### Densities of states near the Fermi level of crystals that contain tin

Below are the densities of states near the Fermi level for 14 crystals that contain tin, calculated with r2SCAN as implemented in VASP 6.6.1. These calculations start from structures that had already been relaxed with PBE. The mean atomic mass is included for reference and follows from the formula, not from any calculation.

```
crystal             mean atomic mass (u)  DOS within 0.2 eV of the Fermi level (states/eV per atom)
Hf2Ni2Sn (P4/mbm)                 118.62                                                       0.39
Ni3AuSn2 (P-3m1)                  101.74                                                       0.40
CuAgAu2Sn2 (Immm)                 133.80                                                       0.33
TaSnPb2O6 (P4/mmm)                 81.01                                                       0.29
CuPdSn (I4/mmm)                    96.23                                                       0.35
GeSn (P2/c)                        95.67                                                       0.43
Ni3RuSn4 (R3)                      94.00                                                       0.46
SiSn (P3m1)                        73.40                                                       0.15
NiCuAgSn (Pmn2_1)                  87.20                                                       0.42
Si4Ge3Sn3 (Imm2)                   68.64                                                       0.05
Sr2In2SnPb (P3m1)                 121.80                                                       0.27
Au2PtSnO4 (P-3m1)                  96.47                                                       0.31
SiSn (I-4m2)                       73.40                                                       0.39
HfSnS4 (R-3m)                      70.91                                                       0.55
```

The density of states near the Fermi level spans from 0.05 states/eV per atom for Si4Ge3Sn3 up to 0.55 states/eV per atom for HfSnS4. Sorting by density of states near the Fermi level tells little about the mean atomic mass here, as the two do not appear to be related. Averaged over the 3 entries that contain silicon, the density of states near the Fermi level is 0.20 states/eV per atom, while the remaining crystals average 0.38 states/eV per atom.